Crystals that contain niobium and their densities of states near the Fermi level

For 17 crystals that contain niobium, we compute the densities of states near the Fermi level with PBEsol, using FLEUR, and collect the results in the table below. For the geometry, we rely on a prior relaxation with r2SCAN. The mean atomic mass does not come from the calculations. It follows directly from the chemical formula.

```
crystal	mean atomic mass (u)	DOS within 0.2 eV of the Fermi level (states/eV per atom)
NbN (WC type)	53.5	0.117
TiNbMoN3 (Amm2)	46.5	0.125
Ta2NbN3 (P-62m)	82.8	0.128
NbN (wurtzite)	53.5	0.289
NbAl5Ni2 (I4/mmm)	43.2	0.294
ZrNb3N4 (C2/m)	53.2	0.314
ZrNb2N3 (Immm)	53.2	0.349
Nb4CN3 (Cmmm)	53.2	0.394
NbGe2 (P6_222)	79.4	0.413
Nb2MoN3 (P-3m1)	54.0	0.533
NbS (WC type)	62.5	0.624
Ta3NbMo4 (P4/mmm)	127.4	0.667
NbMo (Cmm2)	94.4	0.675
Nb3Cu4 (I4/mmm)	76.1	0.700
TaNbP2 (P4/mmm)	84.0	0.717
TiTa2Nb2Ru5 (P4/mmm)	110.1	0.890
Nb4Cu3 (P6/mmm)	80.3	0.930
```

The mean atomic mass and the density of states near the Fermi level mostly rise together: a higher mean atomic mass usually comes with a higher density of states near the Fermi level. The trend breaks for Ta2NbN3 and Nb4CN3. Although the mean atomic mass of Ta2NbN3 is higher (82.8 u, compared with 53.2 u for Nb4CN3), the density of states near the Fermi level of Ta2NbN3 is lower (0.128 states/eV per atom, compared with 0.394 states/eV per atom).

With a mean atomic mass of 79.4 u for NbGe2 and 80.3 u for Nb4Cu3, the two crystals are almost equal in this respect, yet the density of states near the Fermi level is 0.413 states/eV per atom for NbGe2 and 0.930 states/eV per atom for Nb4Cu3. The mean density of states near the Fermi level is 0.281 states/eV per atom for the 8 crystals that contain nitrogen, compared with 0.657 states/eV per atom for the rest of the table. At 0.930 states/eV per atom, the density of states near the Fermi level of Nb4Cu3 is the highest density of states near the Fermi level in the table. The lowest density of states near the Fermi level belongs to NbN (WC type), with 0.117 states/eV per atom.